This page collects calculated values of work function and density of states near the Fermi level for 9 films that contain titanium. All calculations were carried out in SIESTA 5.4.2 with PW91. Structural relaxation was carried out beforehand with PBE, and the resulting structures were used without further change.

```
crystal	crystal structure	film	work function (eV)	DOS within 0.2 eV of the Fermi level (states/eV per atom)
TiSi(100)	Pnma	13.1 Å	2.71	0.5
Ti4NbN5(001)	Immm	7.6 Å	2.84	0.6
ZrTiSi2(100)	–	7 Å, Zr at the surface	3.28	0.6
Ti2CrN3(010)	Immm	8.4 Å	3.31	0.3
HfTiSi2(100)	–	7 Å, Hf at the surface	3.40	0.6
TiSiGe(001)	C2/c	10.9 Å	3.76	0.7
TiNb3O8(010)	Cmmm	10.4 Å	4.05	0.6
Ti2CoNiSi2(100)	Pmn2_1	5.5 Å	4.20	1.0
TiAs(11-20)	P6_3/mmc	7.3 Å	4.28	0.8
```

The density of states near the Fermi level is highest for Ti2CoNiSi2(100) and lowest for Ti2CrN3(010), with values of 1.0 states/eV per atom and 0.3 states/eV per atom respectively. Taken as a whole, the entries with a larger work function also show a higher density of states near the Fermi level in most cases.

One departure concerns Ti2CrN3(010) and Ti4NbN5(001). The work function is 3.31 eV for Ti2CrN3(010) and 2.84 eV for Ti4NbN5(001), while the density of states near the Fermi level is 0.3 states/eV per atom and 0.6 states/eV per atom respectively, so the density of states near the Fermi level of Ti2CrN3(010) is lower despite the larger work function. Although their work functions are almost equal, at 3.28 eV and 3.31 eV, ZrTiSi2(100) and Ti2CrN3(010) differ markedly in density of states near the Fermi level: 0.6 states/eV per atom against 0.3 states/eV per atom.